Table of outward shift of the neighbours, maximum shift of a host atom and density of states near the Fermi level for point defects in crystals that contain oxygen

Below are the outward shift of the neighbours, maximum shift of a host atom and density of states near the Fermi level of 9 point defects in crystals that contain oxygen. All values were calculated with PBEsol using the unnamed plane-wave code.

```
crystal     crystal structure                                              defect  mean outward shift of neighbours (Å)  max. shift of a host atom (Å)  DOS within 0.4 eV of the Fermi level (states/eV per atom)
CaNi3O4                 Pm-3n                         O vacancy, cell of 31 atoms                                 -0.01                          0.050                                                       0.50
CdO                 rock salt                         O vacancy, cell of 31 atoms                                 -0.02                          0.019                                                       0.04
Ba2LuCu3O6             P4/mmm          Cu vacancy (4-fold site), cell of 47 atoms                                  0.09                          0.121                                                       0.42
SrGeO3       cubic perovskite                 Ge-on-Sr antisite, cell of 40 atoms                                  0.01                          0.255                                                       0.04
NbVO4                    Imm2  O vacancy (next to 1 Nb and 2 V), cell of 23 atoms                                  0.00                          0.120                                                       0.33
SrCaIr3O8                 R3m                        Ir vacancy, cell of 25 atoms                                  0.28                          0.395                                                       0.61
ZnCuO2                   P3m1           O vacancy (site 1 of 6), cell of 47 atoms                                  0.39                          0.455                                                       0.59
SrCuO2                   Cmcm           O vacancy (6-fold site), cell of 31 atoms                                 -0.08                          0.180                                                       0.22
BaSrTa2O6              P4/mmm           O vacancy (site 2 of 3), cell of 29 atoms                                 -0.08                          0.077                                                       0.29
```

Maximum shift of a host atom ranges from 0.019 Å for the O vacancy in CdO to 0.455 Å for the O vacancy in ZnCuO2. The table shows a tendency for a larger outward shift of the neighbours to go along with a larger maximum shift of a host atom. The O vacancy in CaNi3O4 and the O vacancy in SrCuO2 go against this tendency. The outward shift of the neighbours of the O vacancy in CaNi3O4 is larger (-0.01 Å against -0.08 Å), but its maximum shift of a host atom is smaller (0.050 Å against 0.180 Å).